We ran MACE-MPA-0 calculations in MACE on 17 point defects in crystals that contain scandium, and the table shows the resulting maximum shift of a host atom and outward shift of the neighbours.

| crystal | crystal structure | defect | max. shift of a host atom (Å) | mean outward shift of neighbours (Å) |
|---|---|---|---|---|
| LuScNi2Sb2 | R3m | Sc-on-Lu antisite, cell of 24 atoms | 0.03 | -0.025 |
| Sc4Te3Se3 | – | Se-on-Te antisite (3-fold site), sheet, cell of 20 atoms | 0.05 | -0.040 |
| ScAl2GaO6 | R3 | Sc-on-Ga antisite, cell of 40 atoms | 0.08 | 0.062 |
| ScAlCu2O4 | P2/m | Sc-on-Cu antisite (6-fold site), cell of 32 atoms | 0.12 | 0.094 |
| ScAl3O6 | R3 | Sc-on-Al antisite (site 1 of 3), cell of 40 atoms | 0.15 | 0.121 |
| YSc2AlN4 | R3m | Sc vacancy (site 2 of 2), cell of 31 atoms | 0.15 | 0.126 |
| Sc2SO2 | P6_3/mmc | O vacancy, cell of 29 atoms | 0.16 | 0.140 |
| YScAlN3 | C2/m | Sc vacancy (site 1 of 2), cell of 35 atoms | 0.17 | 0.139 |
| Sc2GaInN4 | P3m1 | Ga-on-In antisite, cell of 32 atoms | 0.17 | -0.165 |
| ScGaS3 | – | Sc-on-Ga antisite, sheet, cell of 35 atoms | 0.17 | 0.130 |
| ScAlIn2N4 | C2/m | Sc vacancy, cell of 31 atoms | 0.18 | 0.166 |
| Y2Sc3N5 | C2/m | N vacancy (site 3 of 3), cell of 29 atoms | 0.18 | 0.126 |
| Sc2MnSe4 | spinel | Sc vacancy, cell of 27 atoms | 0.24 | 0.012 |
| Sc3Ga2InN6 | Cm | Ga vacancy (site 2 of 2), cell of 23 atoms | 0.27 | 0.156 |
| ScAlIn2O6 | R3 | In vacancy (site 1 of 2), cell of 39 atoms | 0.30 | 0.165 |
| Sc2SnPbO6 | R3 | Sc vacancy (site 1 of 2), cell of 29 atoms | 0.49 | 0.241 |
| Sc4Se3S3 | – | Sc vacancy (site 2 of 2), sheet, cell of 19 atoms | 1.65 | 0.360 |

Sorting the table by maximum shift of a host atom shows the outward shift of the neighbours mostly rising with it, so crystals with a larger maximum shift of a host atom usually have a larger outward shift of the neighbours. The Sc vacancy in Sc2MnSe4 and the O vacancy in Sc2SO2 break the pattern: the Sc vacancy in Sc2MnSe4 has the larger maximum shift of a host atom of the two (0.24 Å versus 0.16 Å), and still its outward shift of the neighbours (0.012 Å) is smaller than that of the O vacancy in Sc2SO2 (0.140 Å). For the 3 crystals that contain sulfur, the outward shift of the neighbours averages 0.210 Å, whereas the other crystals come to 0.084 Å on average.